Here we have 7 nitrogen-doped crystals. For each one the table gives the maximum atomic spin moment and maximum gap near the Fermi level. These are calculated values, from LAK runs in VASP. A note on structures. These were relaxed with PBE before the calculations here.

| crystal | crystal structure | defect | max. spin moment of an atom (μB) | max. gap near the Fermi level (eV) |
|---|---|---|---|---|
| SiO2 | C2 | N-doped, cell of 24 atoms | 0.59 | 3.184 |
| ZrHfO4 | P-4m2 | N-doped, cell of 24 atoms | 0.51 | 2.796 |
| MgZnO2 | R-3m | N-doped, cell of 28 atoms | 0.45 | 2.343 |
| HfO2 | P4_2/mnm | N-doped, cell of 24 atoms | 0.56 | 2.329 |
| MgSeO | R3 | N-doped, cell of 24 atoms | 0.24 | 1.332 |
| Mg2Zn3CdO6 | P3m1 | N-doped, cell of 36 atoms | 0.54 | 0.957 |
| WO3 | ReO3 type | N-doped, cell of 32 atoms | 0.57 | 0.350 |

For N-doped SiO2 the maximum gap near the Fermi level is 3.184 eV. No crystal in the table goes above that. For N-doped WO3 it is 0.350 eV, and none goes below. Now compare maximum gap near the Fermi level and maximum atomic spin moment. In this table there is no clear relation between them.